Listed here are 13 films that contain selenium together with their band gap, electron affinity and ionisation energy, each obtained from an HSE06@PBE calculation in GPAW 26.7.0. The geometries are taken from an earlier relaxation carried out with PBEsol.

```
crystal	crystal structure	film	band gap (eV)	electron affinity (eV)	ionisation energy (eV)
La2SeO2(11-20)	P-3m1	6.1 Å	3.05	1.50	4.55
Pb3TeSe2(010)	P2_1/m	6.6 Å	0.95	3.87	4.82
Ge3TeSeS(010)	Cm	5.9 Å	0.91	4.04	4.95
NaBiSeS(11-20)	R3m	6.1 Å	1.27	3.75	5.02
GeSe(11-20)	R3m	11.7 Å	1.03	4.03	5.06
Y10Se2O13(100)	–	11 Å, Se at the surface	2.38	2.90	5.27
Mg2SeS(11-20)	R-3m	9.4 Å	2.05	3.44	5.49
Zn5Te4Se(100)	I-4	9.5 Å	2.17	3.58	5.75
ZnBe2CdTe3Se(010)	Cm	10.3 Å	2.72	3.20	5.92
MgCdSe2(110)	Pmn2_1	7.6 Å	1.87	4.26	6.13
Cd2SeS(11-20)	R3m	4.2 Å	2.84	3.58	6.42
ZnCdSeS(11-20)	P3m1	8.0 Å	2.79	3.70	6.49
Ga2SeS2(010)	Cc	6.6 Å	2.95	3.57	6.52
```

There is a broad tendency for the band gap to move opposite to the electron affinity, so that a larger electron affinity mostly comes with a smaller band gap. Not every pair follows it, however. For ZnCdSeS(11-20) the electron affinity is 3.70 eV and for Mg2SeS(11-20) it is 3.44 eV, so ZnCdSeS(11-20) has the larger electron affinity, but its band gap of 2.79 eV is larger than the 2.05 eV found for Mg2SeS(11-20). The band gap ranges from 0.91 eV for Ge3TeSeS(010) to 3.05 eV for La2SeO2(11-20). The crystals NaBiSeS(11-20) and ZnCdSeS(11-20) have nearly the same electron affinity, 3.75 eV and 3.70 eV, but their band gap differs clearly, at 1.27 eV and 2.79 eV.